Calculated values of maximum zone-centre phonon frequency without LO shift, minimum direct gap and volume per atom across crystals of three elements

For 9 crystals of three elements, the table reports the maximum zone-centre phonon frequency without LO shift, minimum direct gap and volume per atom. All entries come from PBE+D3(BJ)-ATM calculations that we run in the unnamed code.

| crystal | structure | max. phonon at Γ, no LO shift (cm⁻¹) | minimum direct gap (eV) | volume per atom (Å³) |
|---|---|---|---|---|
| In2SeS | P-3m1 | 271 | 0.555 | 28.056 |
| LiScS2 | R-3m | 370 | 2.418 | 17.119 |
| AlPO4 | I-4 | 1066 | 5.848 | 15.133 |
| GaPO4 | I-4 | 1015 | 5.016 | 14.800 |
| ZrSnO3 | R3m | 572 | 2.774 | 14.725 |
| BaSnO3 | cubic perovskite | 593 | 1.169 | 14.320 |
| Y2InN3 | P-3m1 | 560 | 1.996 | 13.865 |
| ScInN2 | P4/mmm | 509 | 0.866 | 12.047 |
| BPO4 | I-4 | 1083 | 7.610 | 10.625 |

Of all entries, BPO4 shows the highest maximum zone-centre phonon frequency without LO shift, at 1083 cm⁻¹, while In2SeS shows the lowest maximum zone-centre phonon frequency without LO shift, at 271 cm⁻¹. A higher maximum zone-centre phonon frequency without LO shift mostly goes with a larger minimum direct gap in this set. The trend does not hold for BaSnO3 and LiScS2. Although the maximum zone-centre phonon frequency without LO shift of BaSnO3 is higher (593 cm⁻¹ against 370 cm⁻¹), its minimum direct gap is smaller (1.169 eV against 2.418 eV). The series BPO4 1083 cm⁻¹, AlPO4 1066 cm⁻¹, GaPO4 1015 cm⁻¹ differs in one element only, taken down a group, and shows a maximum zone-centre phonon frequency without LO shift that falls throughout. Averaged over the 3 crystals that contain phosphorus, the maximum zone-centre phonon frequency without LO shift is 1055 cm⁻¹. The other crystals give a mean of 479 cm⁻¹.